For 15 films with (100) faces, mean nearest-neighbour distance and surface energy were computed at the PET-MAD-S 1.6 level with UPET, as listed below.

\begin{tabular}{lrrrr}
\hline
crystal & crystal structure & film & mean nearest-neighbour distance (Å) & surface energy (J/m²) \\
\hline
K2Au3(100) & Immm & 4.8 Å & 3.01 & 0.4 \\
MgCuSe2(100) & Pmn2\_1 & 6.0 Å & 2.39 & 0.5 \\
BaCdSbF(100) & P4/nmm & 7.0 Å & 2.69 & 0.6 \\
BaSrF4(100) & P4/nmm & 6.3 Å & 2.51 & 0.6 \\
Pt2SiGe(100) & Pmma & 5.0 Å & 2.45 & 0.6 \\
Li2Au5(100) & C2/m & 9.4 Å & 2.70 & 0.7 \\
PdF2(100) & P4\_2/mnm & 12.0 Å & 2.05 & 0.7 \\
CuAu3Sn4(100) & C2/m & 16.1 Å & 2.69 & 0.9 \\
Rb2PtS2(100) & Immm & 7.4 Å & 2.65 & 1.0 \\
AgAu3(100) & I4/mmm & 6.1 Å & 2.86 & 1.0 \\
Nb2RuWN3(100) & Imm2 & 4.2 Å & 2.04 & 1.6 \\
Sc3Al2N5(100) & C2/m & 6.9 Å & 1.98 & 2.1 \\
GaRu2P(100) & P2\_1 & 9.5 Å & 2.32 & 2.2 \\
NbPd3(100) & I4/mmm & 5.8 Å & 2.71 & 2.2 \\
Ta2NbW5(100) & I4/mmm & 9.0 Å & 2.70 & 3.1 \\
\hline
\end{tabular}

Knowing the surface energy of an entry says little about its mean nearest-neighbour distance in this table. The mean nearest-neighbour distance ranges from 1.98 Å for Sc3Al2N5(100) to 3.01 Å for K2Au3(100).